We report the band gap, electron affinity and ionisation energy of 12 films with (11-20) faces. Each value was calculated with rev-vdW-DF2, as implemented in VASP. The crystal structures had been relaxed with PBE before these calculations.

```
crystal          crystal structure             film  band gap (eV)  electron affinity (eV)  ionisation energy (eV)
Zn2SeS(11-20)                  R3m            4.0 Å           2.47                    3.67                     6.1
Cd3SeS2(11-20)                P3m1            4.3 Å           1.91                    4.16                     6.1
Al5As4P(11-20)                 R3m            8.0 Å           1.21                    4.39                     5.6
ZnTe(11-20)               wurtzite            8.7 Å           1.88                    3.66                     5.5
ZnCd2Te3(11-20)               P3m1            6.9 Å           1.40                    4.05                     5.5
CdPbSeS(11-20)                 R3m           10.6 Å           1.56                    3.84                     5.4
In2CS(11-20)                   R3m            7.7 Å           0.51                    4.64                     5.1
SiGe2Sn(11-20)                 R3m  4.2 Å, H-capped           1.71                    3.43                     5.1
TaGaC2(11-20)                  R3m            8.6 Å           0.52                    4.03                     4.5
CaCuP(11-20)              P6_3/mmc            6.1 Å           0.46                    3.90                     4.4
CaHfPN(11-20)                  R3m            7.0 Å           0.89                    3.17                     4.1
Cs6IClO2(11-20)              P-6m2           16.2 Å           1.01                    1.59                     2.6
```

Where the band gap is larger, the ionisation energy is usually higher too. The trend does not hold for SiGe2Sn(11-20) and Al5As4P(11-20). Although the band gap of SiGe2Sn(11-20) is larger (1.71 eV compared with 1.21 eV), its ionisation energy is lower, at 5.1 eV against 5.6 eV.